## Films with (110) faces: electron affinity, ionisation energy and band gap

For 7 films with (110) faces we calculated the electron affinity, ionisation energy and band gap with rev-vdW-DF2, running VASP, and the results are summarised below. The geometries used here come from an earlier relaxation with PBE.

| crystal | crystal structure | film | electron affinity (eV) | ionisation energy (eV) | band gap (eV) |
|---|---|---|---|---|---|
| LuN(110) | rock salt | 10.1 Å | 2.774 | 3.36 | 0.6 |
| ScAlN2(110) | P4/mmm | 4.3 Å | 2.856 | 3.79 | 0.9 |
| Sc2AlN3(110) | I4/mmm | 6.6 Å | 3.029 | 3.89 | 0.9 |
| YPbPS(110) | P4/mmm | 5.8 Å | 3.083 | 3.43 | 0.3 |
| GeSn(110) | zinc blende | 6.6 Å, H-capped | 4.049 | 4.81 | 0.8 |
| LiInTe2(110) | I-42d | 9.2 Å | 4.161 | 5.74 | 1.6 |
| SnS(110) | Pnma | 3.8 Å | 4.404 | 5.41 | 1.0 |

LiInTe2(110) has the largest band gap in the table (1.6 eV), and YPbPS(110) the smallest band gap (0.3 eV). The band gap generally follows the ionisation energy: where one is higher, the other is usually larger. One exception is GeSn(110), whose ionisation energy of 4.81 eV is higher than the 3.79 eV of ScAlN2(110), whilst its band gap, 0.8 eV, is smaller than 0.9 eV.